In this section we compare 6 antimony-doped crystals. With r2SCAN+D3(BJ) in the unnamed code, we calculate their gap between filled and empty levels and maximum atomic spin moment, which the table lists. The crystal structures come from an earlier relaxation with r2SCAN.

```
crystal     crystal structure                      defect  gap between filled and empty levels (eV)  max. spin moment of an atom (μB)
MgSe                rock salt  Sb-doped, cell of 54 atoms                                       0.0                              0.32
Hf3SiO8                  Immm  Sb-doped, cell of 48 atoms                                       0.2                              0.15
Mg6Se5S                  C2/m  Sb-doped, cell of 48 atoms                                       0.2                              0.35
Ba2YInTe5              Cmc2_1  Sb-doped, cell of 36 atoms                                       0.5                              0.35
Zn4CdTe4Se               Imm2  Sb-doped, cell of 50 atoms                                       0.7                              0.34
Si3GeO8                    C2  Sb-doped, cell of 48 atoms                                       1.3                              0.20
```

The gap between filled and empty levels does not follow the maximum atomic spin moment in any clear way here. Of all the crystals here, Sb-doped Si3GeO8 shows the largest gap between filled and empty levels, at 1.3 eV, while Sb-doped MgSe shows the smallest gap between filled and empty levels, at 0.0 eV.